**Computed density of states near the Fermi level and surface energy of selected films with (001) faces**

The table lists the density of states near the Fermi level and surface energy of 11 films with (001) faces, calculated with r2SCAN in the unnamed plane-wave code.

| crystal | crystal structure | film | DOS within 0.2 eV of the Fermi level (states/eV per atom) | surface energy (J/m²) |
|---|---|---|---|---|
| Ir(001) | fcc | 11.5 Å | 0.9 | 3.08 |
| Ti2N(001) | rutile | 9.1 Å | 0.8 | 2.92 |
| NbPt8(001) | I4/mmm | 5.9 Å | 0.9 | 2.31 |
| Ti2MoSi6(001) | C222 | 19.4 Å | 0.5 | 2.07 |
| TiSi2(001) | Fddd | 6.4 Å | 0.8 | 2.03 |
| TiSe(001) | Pnma | 9.4 Å | 0.8 | 1.11 |
| Ag(001) | fcc | 12.2 Å | 0.3 | 0.99 |
| CuAsS(001) | Pnma | 5.4 Å | 0.3 | 0.94 |
| ThBiSe(001) | P4/nmm | 8.7 Å | 0.5 | 0.68 |
| InP(001) | rock salt | 13.6 Å | 0.5 | 0.45 |
| Te(001) | Pm-3m | 12.8 Å | 0.5 | 0.16 |

The data show a general trend of surface energy rising with density of states near the Fermi level. InP(001) deviates from this trend: its density of states near the Fermi level (0.5 states/eV per atom) exceeds that of Ag(001) (0.3 states/eV per atom), yet its surface energy (0.45 J/m²) is lower than that of Ag(001) (0.99 J/m²). The highest surface energy is found for Ir(001), the lowest surface energy for Te(001).